## Calculated volume per atom and density of crystals that contain zinc

Here we summarize PET-OMAD-S calculations in UPET 0.3.1 of the volume per atom and density for 8 crystals that contain zinc. The mean atomic mass is not a result of the calculations. It follows directly from the formula.

| crystal | structure | volume per atom (Å³) | density (g/cm³) | mean atomic mass (u) |
|---|---|---|---|---|
| Zn4TeSe2S | I-4 | 22.836 | 5.264 | 72.39 |
| MgZn3O4 | R-3m | 9.624 | 6.135 | 35.56 |
| ZnHg3Te4 | P-43m | 32.853 | 7.440 | 147.19 |
| Zn2AlNi3 | P4/mmm | 11.591 | 7.971 | 55.64 |
| ZnSiN2 | P3m1 | 10.464 | 4.819 | 30.37 |
| Zn2SeS | Cm | 20.756 | 4.836 | 60.45 |
| ZnPbS2 | R-3m | 20.282 | 6.891 | 84.17 |
| V2ZnO6 | C2/m | 10.903 | 4.455 | 29.25 |

There is a tendency for the volume per atom and the mean atomic mass to rise together, so a larger volume per atom usually comes with a higher mean atomic mass. Compare V2ZnO6 and MgZn3O4. The volume per atom is larger for V2ZnO6 (10.903 Å³ against 9.624 Å³), but the mean atomic mass of V2ZnO6 is lower (29.25 u against 35.56 u), contrary to the trend. The volume per atom is largest for ZnHg3Te4, with 32.853 Å³, and smallest for MgZn3O4, with 9.624 Å³.